In this experiment 12 crystals of three elements were calculated with HSE06+D3(BJ) in VASP, and their band gaps are set out below. Geometries were taken from a prior relaxation with PBE. Mean atomic masses were obtained from the formulae rather than computed.

| crystal | structure | band gap (eV) | mean atomic mass (u) |
|---|---|---|---|
| Na5Li3O4 | P-43m | 4.065 | 17 |
| CsLi3O2 | P-3m1 | 3.309 | 31 |
| LiAgF2 | I-42d | 3.261 | 38 |
| MgSnO2 | Imma | 2.627 | 44 |
| NaAgS | Pnma | 1.065 | 54 |
| CsSnF3 | cubic perovskite | 2.572 | 62 |
| GaIn2P3 | I-4m2 | 1.483 | 65 |
| Rb2BrCl | P4/mmm | 5.291 | 72 |
| In3AsP2 | C222_1 | 0.850 | 80 |
| Ag2BrCl | P4/mmm | 1.382 | 83 |
| AlIn3As4 | Pmm2 | 0.683 | 84 |
| In2SbP | P-4m2 | 0.260 | 96 |

Of the crystals in the table, Rb2BrCl has the largest band gap, at 5.291 eV, and In2SbP the smallest, at 0.260 eV. On the whole, the mean atomic mass is lower where the band gap is larger. The tendency fails for Rb2BrCl relative to MgSnO2: the band gap is larger for Rb2BrCl (5.291 eV, as against 2.627 eV), whereas the mean atomic mass is higher (72 u, as against 44 u). Averaged over the 4 crystals that contain indium, the band gap is 0.819 eV, against 2.946 eV for the others.